**Calculated band gaps of crystals that contain oxygen**

For 16 crystals that contain oxygen I calculated the band gaps with LDA, using SIESTA 5.4.2, and the following table sets out the results. The crystal structures had been relaxed beforehand with a different method, r2SCAN. The column with the mean atomic mass needs no calculation, since the formula already fixes it.

| crystal | mean atomic mass (u) | band gap (eV) |
|---|---|---|
| Ba2SnPbO6 (P4/mmm) | 70 | 0.00 |
| Ir3SiO8 (Immm) | 61 | 0.00 |
| TaNbIn2O8 (P2) | 53 | 3.19 |
| Sr2RuO4 (I4/mmm) | 49 | 0.00 |
| Sr2NbInO6 (P4/mmm) | 48 | 0.28 |
| HfTiNb2O8 (Pm) | 45 | 0.00 |
| Sr2MnMoO6 (Fm-3m) | 42 | 0.00 |
| GeO2 (I4/mmm) | 35 | 2.68 |
| ZrTiO4 (Pmc2_1) | 34 | 2.70 |
| ZrTiO4 (C2/m) | 34 | 3.27 |
| KTcO4 (I4_1/a) | 33 | 3.35 |
| MgZnO2 (P-3m1) | 30 | 2.15 |
| ZrSi2O6 (C222) | 27 | 4.96 |
| MnAl2O4 (spinel) | 25 | 1.76 |
| ScAlO3 (Cm) | 24 | 2.94 |
| SiO2 (rutile) | 20 | 5.50 |

Among the 3 crystals that contain strontium, the band gap averages 0.09 eV. Among the others it averages 2.50 eV. As a rough rule, the larger the band gap, the lower the mean atomic mass, with some exceptions. Not every pair fits. For TaNbIn2O8 and MnAl2O4 the band gap is 3.19 eV and 1.76 eV, the mean atomic mass 53 u and 25 u, so TaNbIn2O8 has the higher mean atomic mass in spite of its larger band gap. Likewise, KTcO4 has a larger band gap than ScAlO3, at 3.35 eV compared with 2.94 eV, while its mean atomic mass, 33 u, is higher than that of ScAlO3, which is 24 u.